Results for crystals that contain zirconium: density and formation energy

Below are 14 crystals that contain zirconium with their density and formation energy. All values were calculated with PBEsol in the unnamed code.

```
crystal      structure  density (g/cm³)  formation energy (eV/atom)
ZrTa6C7           Immm           13.409                     -0.7294
SrSc2ZrO6          R32            4.857                     -3.3070
ZrHf2TiSi4          Pm            7.734                     -0.9046
KLaZr2Se6       P4/mmm            5.030                     -1.3472
Zr2HfNbN4        P-6m2            9.347                     -1.7173
Zr3NbN4          Pm-3m            7.657                     -1.7310
Ba3ZrPb2O9      P4/mmm            7.691                     -2.2942
BaSrZrTiO6      P4_2/m            5.803                     -3.2955
ZrNb5N6          P-6m2            8.329                     -1.4031
Zr4Ti4Cu3Ag       I4mm            6.857                     -0.0552
ErZrHf2           Pmm2           11.081                      0.0485
ZrTiV2O8            P1            4.931                     -2.8065
ZrSi2GeO8           Pm            5.114                     -2.5667
Sr3ZrTiRuO9       P3m1            5.721                     -2.8329
```

- The table suggests that the formation energy tends to be higher in crystals whose density is higher, at least as a rule.
- The trend breaks down for Zr2HfNbN4 and Zr4Ti4Cu3Ag. Although Zr2HfNbN4 has the higher density of the two (9.347 g/cm³ and 6.857 g/cm³), its formation energy is lower than that of Zr4Ti4Cu3Ag (-1.7173 eV/atom and -0.0552 eV/atom).
- Averaged over the 6 crystals that contain oxygen, the formation energy is -2.8505 eV/atom. For the others it is -0.9799 eV/atom.